Using VASP with PBEsol, we calculated the density, volume per atom and band gap of 9 crystals that contain sulfur. Here are the numbers. The mean atomic mass is not a calculated result. It follows directly from the formula.

| crystal | density (g/cm³) | mean atomic mass (u) | volume per atom (Å³) | band gap (eV) |
|---|---|---|---|---|
| Be3Cd3SeS5 (Cm) | 4.2 | 50 | 19.66 | 1.8 |
| MgZnCd2S4 (I-4) | 4.0 | 55 | 22.70 | 1.8 |
| NbInS4 (I-4) | 3.6 | 56 | 26.10 | 0.9 |
| ZnGaAsS (R3m) | 4.8 | 61 | 21.05 | 0.9 |
| MnS (wurtzite) | 3.4 | 43 | 21.24 | 0.0 |
| Ta5NbFe2S12 (P321) | 7.8 | 75 | 15.91 | 0.0 |
| Ti5TlS8 (C2/m) | 4.7 | 50 | 17.84 | 0.0 |
| In2TeS2 (I4/mmm) | 6.1 | 84 | 23.03 | 0.0 |
| CrCdTeS (P3m1) | 6.4 | 81 | 21.08 | 0.0 |

Looking at the density, Ta5NbFe2S12 comes out on top with 7.8 g/cm³, and MnS comes last with 3.4 g/cm³. There is a tendency for a higher mean atomic mass to come with a higher density, with some exceptions.

One exception is NbInS4 compared with Ti5TlS8: NbInS4 has the higher mean atomic mass of the two (56 u against 50 u), yet its density is lower (3.6 g/cm³ against 4.7 g/cm³). Why is NbInS4 less dense than Ti5TlS8 when its atoms are heavier? Each atom in NbInS4 has 26.10 Å³ to itself, against 17.84 Å³ in Ti5TlS8, and that larger volume wins out. Likewise, In2TeS2 has a higher mean atomic mass than Ta5NbFe2S12 (84 u vs. 75 u) but a density that is lower (6.1 g/cm³ vs. 7.8 g/cm³). In2TeS2 has the heavier atoms but still the lower density, since they are spread over 23.03 Å³ per atom, compared with 15.91 Å³ in Ta5NbFe2S12.